## Table of Fermi velocity, band gap and maximum zone-centre phonon frequency without LO shift, crystals that contain lithium

The table below lists Fermi velocity, band gap and maximum zone-centre phonon frequency without LO shift for 6 crystals that contain lithium, calculated with PBE+D3(BJ) in CP2K 2026.2.

<table>
<tr><th>crystal</th><th>structure</th><th>mean Fermi velocity (×10⁵ m/s)</th><th>band gap (eV)</th><th>max. phonon at Γ, no LO shift (cm⁻¹)</th></tr>
<tr><td>LiAu2</td><td>P6/mmm</td><td>11.9</td><td>0.000</td><td>217</td></tr>
<tr><td>LiAg2</td><td>P6/mmm</td><td>11.4</td><td>0.000</td><td>250</td></tr>
<tr><td>Li2InSb</td><td>P4/mmm</td><td>10.5</td><td>0.000</td><td>294</td></tr>
<tr><td>LiCu2</td><td>P6/mmm</td><td>10.0</td><td>0.000</td><td>364</td></tr>
<tr><td>LiZn2</td><td>P6/mmm</td><td>10.6</td><td>0.000</td><td>323</td></tr>
<tr><td>LiCd2</td><td>P6/mmm</td><td>10.9</td><td>0.000</td><td>218</td></tr>
</table>

Sorting by Fermi velocity roughly reverses the order by maximum zone-centre phonon frequency without LO shift, with a higher Fermi velocity usually meaning a lower maximum zone-centre phonon frequency without LO shift. LiAg2 and LiCd2 do not fit the tendency. The Fermi velocity of LiAg2 is higher (11.4 ×10⁵ m/s against 10.9 ×10⁵ m/s), while its maximum zone-centre phonon frequency without LO shift is higher (250 cm⁻¹ against 218 cm⁻¹). In the series LiCu2 364 cm⁻¹, LiAg2 250 cm⁻¹, LiAu2 217 cm⁻¹, only one element changes, down a group, and maximum zone-centre phonon frequency without LO shift decreases each time.